# Results for crystals of space group P-62m that contain nickel: lattice parameter a and density of states near the Fermi level

Listed below are 9 crystals of space group P-62m that contain nickel with their lattice parameter a and density of states near the Fermi level, as obtained from r2SCAN calculations in GPAW. No calculation is required for the mean atomic mass, which is fixed by the formula.

| crystal | mean atomic mass (u) | a (Å) | DOS within 0.2 eV of the Fermi level (states/eV per atom) |
|---|---|---|---|
| Zr6In2Ni | 92.9 | 8.07 | 1.18 |
| Zr6NiSn2 | 93.7 | 7.93 | 0.90 |
| Zr6Ga2Ni | 82.8 | 7.81 | 1.09 |
| Zr6NiGe2 | 83.5 | 7.54 | 1.03 |
| HfAlNi | 88.1 | 6.85 | 0.35 |
| HfGaNi | 102.3 | 6.83 | 0.28 |
| TiGaNi | 58.8 | 6.71 | 0.54 |
| ZrNiCu | 71.2 | 6.69 | 0.70 |
| TiNiGe | 59.7 | 6.21 | 0.59 |

Of all entries, Zr6In2Ni has the largest lattice parameter a, at 8.07 Å, and TiNiGe the smallest, at 6.21 Å. In general, a higher density of states near the Fermi level goes with a larger lattice parameter a in this table, although the relation does not hold for every pair.

An exception to this tendency is ZrNiCu: its density of states near the Fermi level is higher than that of HfAlNi (0.70 states/eV per atom against 0.35 states/eV per atom), yet its lattice parameter a is smaller (6.69 Å against 6.85 Å). The 5 crystals that contain zirconium have a mean lattice parameter a of 7.61 Å, the remaining ones a mean of 6.65 Å.